Films with (11-20) faces: density of states near the Fermi level and work function

The table holds calculated density of states near the Fermi level and work function for 9 films with (11-20) faces. The method was WC, and the program was SIESTA 5.4.2. All structures were first relaxed. This was done with PBE.

| crystal | crystal structure | film | DOS within 0.2 eV of the Fermi level (states/eV per atom) | work function (eV) |
|---|---|---|---|---|
| SrAu2(11-20) | P6/mmm | 7.2 Å | 0.27 | 3.3 |
| Si5C3(11-20) | R3m | 4.8 Å | 0.25 | 4.6 |
| NbVN2(11-20) | P3m1 | 9.3 Å | 0.75 | 3.7 |
| Mn2BiSb(11-20) | P-6m2 | 6.3 Å | 0.51 | 4.2 |
| MgPtO2(11-20) | R-3m | 4.5 Å | 0.91 | 4.3 |
| GeSnC2(11-20) | R3m | 6.8 Å | 0.18 | 4.3 |
| Fe2TeSe(11-20) | P-6m2 | 8.0 Å | 1.30 | 5.0 |
| Ti2CN(11-20) | R-3m | 4.5 Å | 0.41 | 3.6 |
| TiNb3C2N2(11-20) | P-6m2 | 4.6 Å | 0.82 | 3.5 |

The work function and the density of states near the Fermi level show no clear relation in this table. On average, the work function is 3.6 eV for the crystals that contain nitrogen, of which there are 3. It is 4.3 eV for the rest. Of all the crystals, Fe2TeSe(11-20) has the largest work function. It is 5.0 eV. At the other end stands SrAu2(11-20), with 3.3 eV.